Notes on density of states near the Fermi level, distance to the site's neighbours and change in volume per atom of point defects in crystals that contain iron

For 12 point defects in crystals that contain iron I calculated the density of states near the Fermi level, distance to the site's neighbours and change in volume per atom with PBEsol, using VASP. The results are in the table.

```
crystal	crystal structure	defect	DOS within 0.4 eV of the Fermi level (states/eV per atom)	mean distance to neighbours (Å)	change in volume (%)
ZrFe2	I4_1/amd	Sc-doped, −1.5% biaxial strain in the (001) plane, cell of 24 atoms	0.953	2.8780	-0.3
FeNiPdPt	Pmmm	25% Ga	0.862	2.6694	0.5
AlFe3	Cu3Au type	8.33% Pd	0.745	2.6020	2.4
GaFe3	Cu3Au type	25% Zn	0.701	2.5384	-0.4
Al3Fe5	Im-3m	Pb-doped, cell of 32 atoms	1.045	2.5303	2.7
Fe2Co2Ni7Pt	Pmm2	14.3% Cu	1.027	2.5199	0.8
BaAl9Fe2	P6/mmm	25% Cu	0.323	2.5169	0.8
MnFeNi5Pt	P4/mmm	20% Li	0.772	2.5153	0.9
Fe2CoNi	Pmmm	12.5% Ru	1.203	2.5046	0.2
LiFeP	P4/nmm	12.5% Sb	0.518	2.4657	3.7
Fe3Co	P4/mmm	12.5% Mn	0.833	2.4130	-0.4
Fe	bcc	3.12% Mn	0.953	2.4037	-0.2
```

There is no clear tendency linking density of states near the Fermi level and change in volume per atom among these entries. I get the highest density of states near the Fermi level for Fe2CoNi with 12.5% Ru, at 1.203 states/eV per atom, and the lowest density of states near the Fermi level for BaAl9Fe2 with 25% Cu, at 0.323 states/eV per atom.